## Calculated band gap and density of crystals of space group P-4m2

The table lists the band gap and density of 7 crystals of space group P-4m2, calculated with RPBE in VASP. RPBE commonly overestimates volumes by a small amount, which lowers the calculated densities slightly.

\begin{tabular}{lrr}
\hline
crystal & band gap (eV) & density (g/cm³) \\
\hline
YTaO4 & 2.418 & 7.70 \\
ScTaO4 & 2.628 & 7.19 \\
In2PN & 0.000 & 5.32 \\
CdCuS2 & 0.000 & 4.42 \\
AlInAs2 & 0.434 & 4.47 \\
Al2GaInSb4 & 0.197 & 4.62 \\
LaTaO4 & 2.115 & 8.08 \\
\hline
\end{tabular}

A larger band gap is mostly accompanied by a higher density in this table. Although the band gap of ScTaO4 (2.628 eV) is larger than that of LaTaO4 (2.115 eV), the density of ScTaO4 (7.19 g/cm³) is lower than that of LaTaO4 (8.08 g/cm³). For ScTaO4 2.628 eV, YTaO4 2.418 eV, LaTaO4 2.115 eV, the band gap becomes smaller with each step down the group of the exchanged element.